Crystals that contain barium: calculated band gap and mean nearest-neighbour distance

We calculated the band gap and mean nearest-neighbour distance of 6 crystals that contain barium with PBE, using CP2K 2026.2, and the results are collected in the following table. The mean atomic mass is not a calculated quantity but follows directly from the chemical formula.

| crystal | structure | mean atomic mass (u) | band gap (eV) | mean nearest-neighbour distance (Å) |
|---|---|---|---|---|
| BaAg2Se2 | I4/mmm | 102.20 | 0.5 | 2.94 |
| BaSrAl2As2 | Pm | 71.46 | 0.0 | 2.82 |
| Ba2Si3 | Imm2 | 71.78 | 0.0 | 2.77 |
| BaSrZr2O6 | R3m | 50.34 | 3.2 | 2.26 |
| BaMgF4 | R-3m | 39.60 | 5.2 | 2.25 |
| Ba2BiSbO6 | R-3 | 70.14 | 1.4 | 2.24 |

Crystals with a higher mean atomic mass tend to have a smaller band gap. An exception is BaAg2Se2: its mean atomic mass (102.20 u) is higher than that of BaSrAl2As2 (71.46 u), yet its band gap (0.5 eV) is larger than that of BaSrAl2As2 (0.0 eV).